Crystals of space group P3m1: band gaps

Logged here are 9 crystals of space group P3m1 with their band gaps, computed at the revPBE level using GPAW 26.7.0. The crystal structures had been relaxed beforehand with PBE+D3(BJ). The column of mean atomic mass comes from the chemical formula, not from the calculations. Expect the revPBE band gaps to fall short of measured values, as they usually do. A caution: some of these crystals exist only on paper, and calculations like these cannot show whether they can be made.

```
crystal     band gap (eV)  mean atomic mass (u)
W4TeSe7               0.7                117.98
TaWSe3S               0.0                105.63
Hf2TeSeS2             0.0                104.61
HfSnSe3S              0.5                 94.36
ReWSeS3               0.0                 90.87
HfSn2Se3S3            0.6                 83.22
Mo2TeS3               0.3                 69.28
VReSeS3               0.0                 68.72
TiSn2Se3S3            0.2                 68.71
```

Averaged over the 3 crystals that contain tin, the band gap is 0.4 eV. For the remainder the average is 0.2 eV. As far as this table goes, knowing the band gap of a crystal tells one little about its mean atomic mass.